We look at 8 films that contain molybdenum. The table gives their work function, surface energy, density of states near the Fermi level and mean nearest-neighbour distance. The values were calculated in the unnamed plane-wave code with PBE.

```
crystal	crystal structure	film	work function (eV)	surface energy (J/m²)	DOS within 0.2 eV of the Fermi level (states/eV per atom)	mean nearest-neighbour distance (Å)
HfMoN2(11-20)	P-6m2	9.1 Å	2.906	1.294	0.556	2.05
MoN(10-10)	P6_3/mmc	7.4 Å	4.712	2.008	0.620	2.12
TiMo(010)	Cmmm	4.7 Å	4.569	2.241	1.366	2.64
W2MoSi6(010)	Fmmm	7.9 Å	4.476	2.377	0.590	2.55
MoP(11-20)	WC type	8.1 Å	4.556	2.417	0.911	2.42
Ta2Mo3(010)	Fmmm	6.9 Å	4.729	2.697	1.024	2.72
TaWMo2(010)	Cmm2	4.6 Å	4.537	2.749	1.030	2.59
NbMo5(100)	P2/m	11.0 Å	3.900	3.069	0.873	2.62
```

There is a trend. A higher density of states near the Fermi level tends to go with a larger mean nearest-neighbour distance. The trend fails for MoN(10-10) and W2MoSi6(010). Their density of states near the Fermi level values are 0.620 states/eV per atom and 0.590 states/eV per atom. Their mean nearest-neighbour distance values are 2.12 Å and 2.55 Å. The mean nearest-neighbour distance of MoN(10-10) is smaller, although its density of states near the Fermi level is higher. The density of states near the Fermi level ranges from 0.556 states/eV per atom for HfMoN2(11-20) to 1.366 states/eV per atom for TiMo(010).